**Table of elastic constant C33, transverse speed of sound and elastic constant C44 for crystals of space group P-3m1 that contain oxygen**

The table below lists elastic constant C33, transverse speed of sound and elastic constant C44 for 11 crystals of space group P-3m1 that contain oxygen, calculated with SevenNet-l3i5+D3(BJ) in SevenNet 0.13.0.

| crystal | C33 (GPa) | transverse speed of sound (km/s) | C44 (GPa) |
|---|---|---|---|
| ScAlCu2O4 | 500.41 | 3.23 | 22 |
| GaInCu2O4 | 418.47 | 2.66 | 25 |
| AlInCu2O4 | 471.78 | 2.89 | 25 |
| AlGaCu2O4 | 542.23 | 3.37 | 30 |
| Mg2GeO4 | 326.01 | 4.04 | 63 |
| ScGa2InO6 | 265.61 | 3.63 | 95 |
| LaScAl2O6 | 277.79 | 3.69 | 117 |
| ScAl2GaO6 | 327.26 | 4.70 | 122 |
| YScAl2O6 | 281.80 | 4.51 | 130 |
| LuScAl2O6 | 288.80 | 4.07 | 136 |
| Zr2GeO6 | 296.82 | 3.27 | 141 |

The transverse speed of sound is highest for ScAl2GaO6, with 4.70 km/s, and lowest for GaInCu2O4, with 2.66 km/s. There is a tendency for transverse speed of sound and elastic constant C44 to go up together, with some exceptions. For Mg2GeO4 and Zr2GeO6 the order is different: Mg2GeO4 has the higher transverse speed of sound (4.04 km/s versus 3.27 km/s), while its elastic constant C44 (63 GPa) is lower than that of Zr2GeO6 (141 GPa). A further exception is ScAl2GaO6 compared with LuScAl2O6. Although ScAl2GaO6 has a higher transverse speed of sound (4.70 km/s versus 4.07 km/s), its elastic constant C44 of 122 GPa is lower than the 136 GPa found for LuScAl2O6.